## Calculated electronic permittivity, effective hole mass and volume per atom of crystals that contain germanium

Listed here are 14 crystals that contain germanium with their electronic permittivity, effective hole mass and volume per atom, calculated at the PBE level using VASP 6.6.1. The mean atomic mass in the table is not a result of the calculations but follows from the chemical formula.

```
crystal           electronic relative permittivity  mean atomic mass (u)  hole mass (mₑ)  volume per atom (Å³)
ScInGe2O7 (C2)                                 3.9                  37.9             1.6                  13.2
Ti2GePbO6 (I4mm)                               5.7                  47.2             0.9                  14.0
Si9Ge (I-4)                                   13.4                  32.5             0.2                  20.7
HfSi2GeO8 (Pmmm)                               4.3                  36.3             1.8                   9.8
GeSnC14 (P-4m2)                                7.1                  22.5             0.4                   7.7
TiGe3O8 (Immm)                                 5.3                  32.8             1.5                  10.0
GeSiC2 (P6_3mc)                                7.6                  31.2             0.5                  11.3
Li2WGeO6 (R-3)                                 5.4                  36.6             2.2                   9.8
MgGeSn2O6 (R3)                                 5.2                  43.0             2.0                  12.7
ZrTiGe2O6 (Amm2)                               5.8                  38.0             0.8                  13.8
GeSiC2 (P3m1)                                  7.6                  31.2             0.5                  11.3
Si5GeC6 (P31m)                                 7.3                  23.8             0.7                  10.8
TiGeO4 (P-42_1m)                               6.3                  30.7             1.7                  10.2
GeO2 (P6_322)                                  2.7                  34.9             2.5                  18.2
```

Among these crystals, the electronic permittivity reaches its maximum of 13.4 for Si9Ge and its minimum of 2.7 for GeO2. The table shows a general trend of smaller effective hole masses in crystals with higher electronic permittivities. The tendency does not hold for Li2WGeO6 and ScInGe2O7. The electronic permittivity is 5.4 for Li2WGeO6 and 3.9 for ScInGe2O7, so it is higher for Li2WGeO6, whereas the effective hole mass of Li2WGeO6 (2.2 mₑ) is larger than that of ScInGe2O7 (1.6 mₑ). Of the crystals in the table, 9 contain oxygen. Their mean electronic permittivity is 5.0, compared with 8.6 for the remaining ones.

Volumes calculated with PBE tend to be slightly larger than measured ones, so the densities come out slightly too low.